Crystals that contain oxygen and their elastic constant C44, volume per atom and shear modulus

This table holds calculated values for 12 crystals that contain oxygen. It gives their elastic constant C44, volume per atom and shear modulus. MACE-MPA-0 in MACE was used. The mean atomic mass comes from the formula, not from the calculations.

| crystal | structure | C44 (GPa) | mean atomic mass (u) | volume per atom (Å³) | shear modulus (GPa) |
|---|---|---|---|---|---|
| Zn2CdCuO4 | P3m1 | 17.25 | 46 | 13.28 | 23.83 |
| YCuO2 | R-3m | 20.70 | 46 | 15.91 | 37.62 |
| Ti3CuAgP6TeO24 | R3 | 26.14 | 28 | 13.57 | 32.17 |
| Ga2AgAuO4 | P-6m2 | 29.26 | 64 | 12.61 | 52.06 |
| LaSc2InO6 | R3 | 42.39 | 44 | 14.59 | 57.44 |
| MgCdO2 | P-4m2 | 42.85 | 42 | 14.46 | 30.26 |
| Mg2AlInO5 | P6_3/mmc | 51.30 | 30 | 11.72 | 55.84 |
| Sr3Nb2SnO9 | P4/mmm | 57.82 | 47 | 13.75 | 74.36 |
| Sc2Ti2O7 | Fd-3m | 78.71 | 27 | 10.90 | 96.86 |
| Ba3ZrTi2O9 | P-3m1 | 90.22 | 50 | 13.83 | 93.16 |
| Al2CuO4 | spinel | 94.37 | 26 | 9.74 | 69.50 |
| SiO2 | rutile | 226.59 | 20 | 8.12 | 202.29 |

The shear modulus ranges from 23.83 GPa for Zn2CdCuO4 to 202.29 GPa for SiO2. Crystals with a higher shear modulus mostly have a higher elastic constant C44. The tendency does not hold for YCuO2 and MgCdO2. The shear modulus of YCuO2 is higher (37.62 GPa, against 30.26 GPa for MgCdO2). Its elastic constant C44 is lower (20.70 GPa, against 42.85 GPa). Compare also Sc2Ti2O7 with Al2CuO4. Sc2Ti2O7 has the higher shear modulus of the two (96.86 GPa and 69.50 GPa). Even so, the elastic constant C44 of Sc2Ti2O7 is lower: 78.71 GPa, against 94.37 GPa for Al2CuO4. The mean shear modulus is 40.78 GPa for the crystals that contain copper. There are 4 of them. The mean for all other crystals is 82.78 GPa.